### Crystals that contain silicon, densities of states near the Fermi level

Calculated densities of states near the Fermi level of 12 crystals that contain silicon are given below. Method: PBE. Program: Elk. Before these calculations, all structures had been relaxed with PBEsol. The column of mean atomic mass follows directly from each formula.

| crystal | structure | DOS within 0.2 eV of the Fermi level (states/eV per atom) | mean atomic mass (u) |
|---|---|---|---|
| CoNi2Si6 | P-3m1 | 0.17 | 38 |
| ZrHf3Si2Ge2 | Pm | 0.26 | 104 |
| Ni2PdPtSi4 | Pm | 0.24 | 66 |
| WSiC2 | P-4m2 | 0.68 | 59 |
| TaCoSi2 | Pmmm | 0.66 | 74 |
| VSi2 | I4/mmm | 0.40 | 36 |
| NbSi2 | I4/mmm | 0.31 | 50 |
| PtSi | Pnma | 0.23 | 112 |
| MoSiC2 | P-4m2 | 0.67 | 37 |
| ZrCo2Si2 | I4/mmm | 0.50 | 53 |
| NiIrSi | half-Heusler | 0.82 | 93 |
| NiSi | P2_13 | 0.33 | 43 |

In this table, mean atomic mass does not follow density of states near the Fermi level in any clear way. Similar density of states near the Fermi level, different mean atomic mass: TaCoSi2 (0.66 states/eV per atom, 74 u) and MoSiC2 (0.67 states/eV per atom, 37 u). The density of states near the Fermi level of NiIrSi, 0.82 states/eV per atom, is the highest in the table. That of CoNi2Si6, 0.17 states/eV per atom, is the lowest.